### Crystals that contain oxygen: minimum direct gap and Poisson's ratio

For 6 crystals that contain oxygen, the table gives the minimum direct gap and Poisson's ratio obtained from r2SCAN calculations in the unnamed plane-wave code. Mean atomic masses in the table follow directly from the formulas and are not results of the calculations.

| crystal | structure | minimum direct gap (eV) | Poisson's ratio | mean atomic mass (u) |
|---|---|---|---|---|
| Mg4SiGeO8 | F-43m | 4.841 | 0.24 | 23 |
| TiZnO3 | Pna2_1 | 3.195 | 0.30 | 32 |
| AlGa2InO6 | R3 | 3.520 | 0.31 | 38 |
| ZrSO | P2_13 | 3.496 | 0.32 | 46 |
| Sn9Pb3O16 | C222 | 0.609 | 0.35 | 69 |
| MgZn2O3 | P6_3mc | 1.882 | 0.36 | 34 |

Crystals with a larger minimum direct gap mostly have a lower Poisson's ratio. With a minimum direct gap of 3.520 eV, AlGa2InO6 exceeds TiZnO3 (3.195 eV) in this respect, yet the Poisson's ratio of AlGa2InO6, 0.31, is higher than that of TiZnO3, 0.30.